## Computed Young's modulus, minimum optical phonon frequency and bulk modulus across crystals that contain sulfur

For 8 crystals that contain sulfur I computed the Young's modulus, minimum optical phonon frequency and bulk modulus with PET-OMat-S in UPET, and the results are collected in the table below.

| crystal | structure | Young's modulus (GPa) | min. optical phonon at Γ (cm⁻¹) | bulk modulus (GPa) |
|---|---|---|---|---|
| Nb2FeCoS2 | Pm | 96.2 | 84.63 | 136.10 |
| MgCu5S6 | Cm | 39.2 | 61.56 | 75.25 |
| ZrWS8 | P422 | 122.5 | 127.18 | 62.78 |
| Zn2SeS | R3m | 78.4 | 61.41 | 61.43 |
| ZnSn3S4 | Pm-3m | 67.4 | -106.76 | 55.98 |
| Hg4Te2SeS | C2/m | 40.0 | -87.29 | 45.86 |
| RbKHo2S4 | C2/m | 68.2 | 69.57 | 43.53 |
| Mg3HgTe3S | Pmm2 | 34.1 | 19.08 | 36.18 |

Crystals with a higher Young's modulus tend to have a higher minimum optical phonon frequency as well, though the trend is not strict. The trend breaks for ZnSn3S4 relative to MgCu5S6, where a higher Young's modulus (67.4 GPa rather than 39.2 GPa) comes with a minimum optical phonon frequency that is lower, namely -106.76 cm⁻¹ rather than 61.56 cm⁻¹. ZrWS8 has the highest minimum optical phonon frequency in the table at 127.18 cm⁻¹, while ZnSn3S4 has the lowest at -106.76 cm⁻¹. In the phonon table, any negative frequency should be read as an imaginary one. An imaginary frequency means the structure is not stable in this form.